For 8 crystals that contain selenium, the minimum direct gap and formation energy were calculated in CP2K at the PBE+D3(BJ) level and are listed below. Unlike the other columns, the mean atomic mass is taken from the formula rather than calculated.

<table>
<tr><th>crystal</th><th>structure</th><th>minimum direct gap (eV)</th><th>formation energy (eV/atom)</th><th>mean atomic mass (u)</th></tr>
<tr><td>GeAsSe</td><td>Pnna</td><td>1.286</td><td>-0.137</td><td>75.51</td></tr>
<tr><td>Sb4Te4SeS</td><td>Pm</td><td>0.300</td><td>-0.162</td><td>110.85</td></tr>
<tr><td>InSe</td><td>C2/m</td><td>0.996</td><td>-0.468</td><td>96.90</td></tr>
<tr><td>GaIn3Se4</td><td>Cm</td><td>0.305</td><td>-0.475</td><td>91.26</td></tr>
<tr><td>In2CdSe4</td><td>I-4</td><td>0.878</td><td>-0.550</td><td>93.99</td></tr>
<tr><td>ZnCdSeS</td><td>R3m</td><td>1.119</td><td>-0.710</td><td>72.21</td></tr>
<tr><td>Mg3TeSe2</td><td>P-3m1</td><td>1.059</td><td>-1.079</td><td>59.74</td></tr>
<tr><td>Mg5TeSe2S2</td><td>I-4m2</td><td>2.002</td><td>-1.170</td><td>47.12</td></tr>
</table>

Of all entries, Mg5TeSe2S2 has the largest minimum direct gap at 2.002 eV, while Sb4Te4SeS has the smallest at 0.300 eV. Crystals with a larger minimum direct gap mostly have a lower mean atomic mass, though not in every case. Compare GeAsSe with Mg3TeSe2. The minimum direct gap of GeAsSe is larger (1.286 eV against 1.059 eV), yet its mean atomic mass (75.51 u) is higher than that of Mg3TeSe2 (59.74 u). Likewise, InSe shows a larger minimum direct gap than GaIn3Se4 (0.996 eV vs. 0.305 eV), while its mean atomic mass is higher (96.90 u vs. 91.26 u).